**Calculated lattice parameter a, density and density of states near the Fermi level of crystals of space group P4/mmm that contain sulfur**

We calculated the lattice parameter a, density and density of states near the Fermi level of 7 crystals of space group P4/mmm that contain sulfur with SCAN, running VASP 6.6.1, and the values are set out in the table below. No calculation was needed for the mean atomic mass, which was obtained from the formula of each crystal.

| crystal | a (Å) | mean atomic mass (u) | density (g/cm³) | DOS within 0.2 eV of the Fermi level (states/eV per atom) |
|---|---|---|---|---|
| Hg2TeS | 4.10 | 140 | 9.6 | 0.4 |
| Ga2TeS | 3.94 | 75 | 5.8 | 0.3 |
| GaInS2 | 3.86 | 62 | 5.1 | 0.3 |
| Al2TeS | 3.93 | 53 | 4.2 | 0.3 |
| KCu4S3 | 3.82 | 49 | 4.7 | 0.4 |
| NbSF2 | 4.11 | 41 | 3.4 | 0.5 |
| SiH2S | 3.35 | 16 | 2.1 | 0.2 |

The highest density in the table was that of Hg2TeS, 9.6 g/cm³, and the lowest was that of SiH2S, 2.1 g/cm³. As a tendency, the mean atomic mass increased along with the density across the table. This did not hold for KCu4S3 and Al2TeS. The density of KCu4S3 was higher (4.7 g/cm³ against 4.2 g/cm³), while its mean atomic mass was lower (49 u against 53 u). Al2TeS turned out less dense than KCu4S3 despite its heavier atoms, because they took up more room. The volumes per atom were 21.32 Å³ and 17.07 Å³, and since density is mass over volume per atom, this accounted for the result. Splitting the table into the 3 crystals that contain tellurium and the rest gave mean values of the density of 6.5 g/cm³ and 3.8 g/cm³, respectively.